# Calculated maximum atomic spin moment and maximum gap near the Fermi level for a set of point defects in crystals that contain caesium

For 8 point defects in crystals that contain caesium, the maximum atomic spin moment and maximum gap near the Fermi level were computed with PBEsol in CP2K 2026.2. The table shows them. The structures used here were relaxed beforehand with r2SCAN.

\begin{tabular}{lrrrr}
\hline
crystal & crystal structure & defect & max. spin moment of an atom (μB) & max. gap near the Fermi level (eV) \\
\hline
Cs2LiYCl6 & Fm-3m & Cl vacancy, cell of 29 atoms & 0.713 & 3.84 \\
Cs3RbBr4 & Im-3m & Se-doped, cell of 32 atoms & 0.911 & 3.05 \\
Cs3NbO8 & I-42m & Cs vacancy (12-fold site), cell of 47 atoms & 0.114 & 2.70 \\
Cs2NaYF6 & Fm-3m & 8.33\% S & 0.955 & 3.99 \\
Cs2PtCl3F3 & Fmm2 & Cl vacancy (site 2 of 2), cell of 35 atoms & 0.670 & 1.10 \\
Cs2PdC2 & P-3m1 & Ga-doped, cell of 30 atoms & 0.432 & 0.90 \\
CsAgC2 & P4\_2/mmc & As-doped, cell of 32 atoms & 0.508 & 1.80 \\
CsSbP2O8 & P-3 & 4.17\% N & 0.885 & 2.73 \\
\hline
\end{tabular}

Of the crystals in the table, Cs2NaYF6 with 8.33% S has the largest maximum gap near the Fermi level, 3.99 eV, and Ga-doped Cs2PdC2 the smallest maximum gap near the Fermi level, 0.90 eV. On the whole, the maximum gap near the Fermi level is larger where the maximum atomic spin moment is larger. An exception is the Cl vacancy in Cs2PtCl3F3: its maximum atomic spin moment is larger than that of the Cs vacancy in Cs3NbO8 (0.670 μB against 0.114 μB), yet its maximum gap near the Fermi level is smaller (1.10 eV against 2.70 eV).